Maximum zone-centre phonon frequency without LO shift, volume per atom and density of states near the Fermi level of crystals of three elements

Below you will find 6 crystals of three elements, together with their maximum zone-centre phonon frequency without LO shift, volume per atom and density of states near the Fermi level. These numbers were calculated using tblite and GFN1-xTB. The mean atomic mass is fixed by the formula alone, so it does not depend on the calculations.

```
crystal   structure  mean atomic mass (u)  max. phonon at Γ, no LO shift (cm⁻¹)  volume per atom (Å³)  DOS within 0.2 eV of the Fermi level (states/eV per atom)
TaSi3Ge4      P-43m                  69.5                                   332                  22.9                                                        0.7
GeSnC8          R3m                  28.7                                  1196                   8.4                                                        0.4
AlB4As5        Fmm2                  44.5                                   880                  15.9                                                        0.3
Si5Ge2Pb        R3m                  61.6                                   443                  24.7                                                        0.2
Ge4SnC3        P3m1                  55.7                                   864                  16.0                                                        0.1
Si4GeC5          Cm                  24.5                                   743                  11.5                                                        0.1
```

The highest maximum zone-centre phonon frequency without LO shift in this table is that of GeSnC8, 1196 cm⁻¹, while the lowest is that of TaSi3Ge4, 332 cm⁻¹. There is a tendency here: the larger the volume per atom, the lower the maximum zone-centre phonon frequency without LO shift. It does not hold for every pair. Not every pair follows this. The maximum zone-centre phonon frequency without LO shift of AlB4As5 (880 cm⁻¹) is higher than that of Si4GeC5 (743 cm⁻¹), even though AlB4As5 has a larger volume per atom, 15.9 Å³ against 11.5 Å³. Among the crystals in the table, 3 contain silicon. Their mean maximum zone-centre phonon frequency without LO shift is 506 cm⁻¹, whereas the mean for the others is 980 cm⁻¹.